Crystals of three elements: minimum direct gap, effective electron mass and effective hole mass

This table covers 9 crystals of three elements. Their minimum direct gap, effective electron mass and effective hole mass were calculated with vdW-DF-cx using SIESTA 5.4.2. Relaxed structures served as input, obtained beforehand with r2SCAN. The column of mean atomic masses is taken from the formulas and not from the calculations.

| crystal | structure | minimum direct gap (eV) | electron mass (mₑ) | hole mass (mₑ) | mean atomic mass (u) |
|---|---|---|---|---|---|
| GaInP2 | P3m1 | 0.7 | 0.088 | 0.19 | 61.62 |
| InCu7O4 | C2/m | 0.6 | 0.193 | 1.39 | 51.97 |
| NaCu7O4 | C2/m | 0.9 | 1.464 | 1.04 | 44.32 |
| NaSbO2 | C2/c | 1.4 | 0.424 | 0.90 | 44.19 |
| LiCu7O4 | C2/m | 0.9 | 1.959 | 0.47 | 42.98 |
| Ge3SnO7 | C2 | 2.1 | 1.164 | 1.82 | 40.78 |
| MgZn5O6 | C222 | 1.2 | 0.194 | 0.57 | 37.27 |
| ZnGe3O7 | C2 | 2.3 | 0.263 | 1.73 | 35.93 |
| MgGe3O7 | C2 | 3.0 | 0.304 | 4.01 | 32.20 |

The minimum direct gap ranges from 0.6 eV for InCu7O4 to 3.0 eV for MgGe3O7. A larger minimum direct gap goes, on the whole, with a lower mean atomic mass. Against the trend, GaInP2 combines a larger minimum direct gap than InCu7O4 (0.7 eV versus 0.6 eV) with a higher mean atomic mass (61.62 u versus 51.97 u). Averaged over the 3 crystals that contain germanium, the minimum direct gap is 2.5 eV, against 0.9 eV for the rest.